The following 10 crystals of space group Fm-3m that contain oxygen were calculated with MACE-MPA-0+D3(BJ) in MACE, and the table gives their lattice parameter a and density. Mean atomic masses follow from the formula of each crystal and are not results of the calculations.

| crystal | mean atomic mass (u) | a (Å) | density (g/cm³) |
|---|---|---|---|
| Sr2HfPbO6 | 66 | 8.3617 | 7.463 |
| La2ZnSnO6 | 56 | 8.0316 | 7.152 |
| Ba2YNbO6 | 55 | 8.5084 | 5.957 |
| Sr2ZrHfO6 | 54 | 8.2927 | 6.301 |
| Sr2NbInO6 | 48 | 8.2348 | 5.697 |
| K2TaNbO6 | 45 | 8.0409 | 5.724 |
| Sr2NbGaO6 | 43 | 7.9428 | 5.751 |
| Sr2YFeO6 | 42 | 8.1109 | 5.178 |
| Sr2NbAlO6 | 39 | 7.8207 | 5.431 |
| Sr2TiMnO6 | 37 | 7.7421 | 5.354 |

In general, the mean atomic mass is higher where the lattice parameter a is larger. The relation is a tendency, not a rule. The tendency does not hold for Sr2NbInO6 compared with La2ZnSnO6. With a larger lattice parameter a (8.2348 Å, against 8.0316 Å for La2ZnSnO6), Sr2NbInO6 has a lower mean atomic mass, 48 u against 56 u. In the series Sr2NbAlO6 7.8207 Å, Sr2NbGaO6 7.9428 Å, Sr2NbInO6 8.2348 Å, where one element is replaced by the next heavier member of its group, the lattice parameter a rises monotonically. Of the crystals listed, Ba2YNbO6 has the largest lattice parameter a, at 8.5084 Å, and Sr2TiMnO6 the smallest, at 7.7421 Å.